Crystals of two elements compared by density of states near the Fermi level and formation energy

Here we compare density of states near the Fermi level and formation energy for 8 crystals of two elements. The values come from calculations with PBE, run in the unnamed plane-wave code.

| crystal | structure | DOS within 0.2 eV of the Fermi level (states/eV per atom) | formation energy (eV/atom) |
|---|---|---|---|
| ZrN | NiAs type | 0.3 | -1.68 |
| Pt2Si3 | P6_3/mmc | 0.3 | -0.52 |
| Al2Cu | antifluorite | 0.3 | -0.19 |
| CuAu | CsCl type | 0.3 | -0.04 |
| In5Sn | R32 | 0.5 | 0.02 |
| Al3Ga2 | C2/m | 0.4 | 0.03 |
| Mn2Sb | P-62m | 1.0 | 0.21 |
| AgW2 | Cmmm | 0.5 | 0.56 |

The highest formation energy belongs to AgW2 (0.56 eV/atom). The lowest formation energy belongs to ZrN (-1.68 eV/atom). As a rule, a higher density of states near the Fermi level goes with a higher formation energy. Some crystals may not follow it. Not every crystal fits. In5Sn has a higher density of states near the Fermi level than Al3Ga2 (0.5 states/eV per atom against 0.4 states/eV per atom), but a lower formation energy (0.02 eV/atom against 0.03 eV/atom).